The following table reports the shear modulus and lattice thermal conductivity at 300 K of 10 crystals of space group Imm2. All values were computed at the PET-OMAD-S level with UPET 0.3.1.

| crystal | shear modulus (GPa) | lattice thermal conductivity at 300 K (W/(m K)) |
|---|---|---|
| AlIn2Sb3 | 23 | 10.44 |
| Si9Pb | 41 | 20.15 |
| Cd2HgS3 | 16 | 2.36 |
| Al5SbAs4 | 34 | 32.63 |
| Si9Ge | 49 | 42.51 |
| ZnCd2S3 | 22 | 11.74 |
| Si9Sn | 43 | 26.00 |
| ZnCdHgSe3 | 18 | 1.30 |
| Al5Sb3As2 | 31 | 26.78 |
| In5SbAs4 | 23 | 9.40 |

The lattice thermal conductivity at 300 K tends to be higher where the shear modulus is higher, although the trend is not strict. Not all crystals follow this pattern. The shear modulus is higher for Si9Pb (41 GPa) than for Al5Sb3As2 (31 GPa), whereas the lattice thermal conductivity at 300 K of Si9Pb (20.15 W/(m K)) is lower than that of Al5Sb3As2 (26.78 W/(m K)). For the 3 crystals that contain cadmium, the mean lattice thermal conductivity at 300 K amounts to 5.13 W/(m K). The remaining crystals average 23.99 W/(m K).